Results for crystals that contain selenium: band gaps

For 13 crystals that contain selenium, the band gaps were calculated with r2SCAN using VASP 6.6.1, and the results are collected in the table below. Each crystal structure was first relaxed with HSE06+D3, and the calculations were then performed on the relaxed structures. The mean atomic mass is not a result of the calculations. It follows directly from the chemical formula.

| crystal | mean atomic mass (u) | band gap (eV) |
|---|---|---|
| Bi3SbTe4Se2 (Pm) | 141.70 | 0.412 |
| Bi6Te3Se4S2 (Cm) | 134.45 | 1.302 |
| Bi4Sb2Te3Se4S2 (P-1) | 122.82 | 1.007 |
| Bi3Sb3Te3Se4S2 (P1) | 117.00 | 0.913 |
| BiSb5Te3Se4S2 (P1) | 105.37 | 0.889 |
| InSe (R3m) | 96.90 | 0.879 |
| Hf2TiSe5S (P3m1) | 92.42 | 0.186 |
| MoSe2 (P6_3/mmc) | 84.63 | 1.030 |
| AsSe2 (C2) | 77.62 | 1.389 |
| GaSe (R3m) | 74.35 | 1.493 |
| Al2Se5 (C2/m) | 64.12 | 1.589 |
| Ca2Al2Se5 (P-3m1) | 58.78 | 1.344 |
| Se2C (Pbcn) | 56.65 | 2.542 |

The band gap ranges from 0.186 eV for Hf2TiSe5S to 2.542 eV for Se2C. As the mean atomic mass becomes higher, the band gap mostly becomes smaller, with some exceptions. The trend does not hold everywhere. Compare Bi6Te3Se4S2 and Hf2TiSe5S, with a mean atomic mass of 134.45 u and 92.42 u respectively. Although Bi6Te3Se4S2 has the higher mean atomic mass, its band gap of 1.302 eV is larger than the 0.186 eV found for Hf2TiSe5S.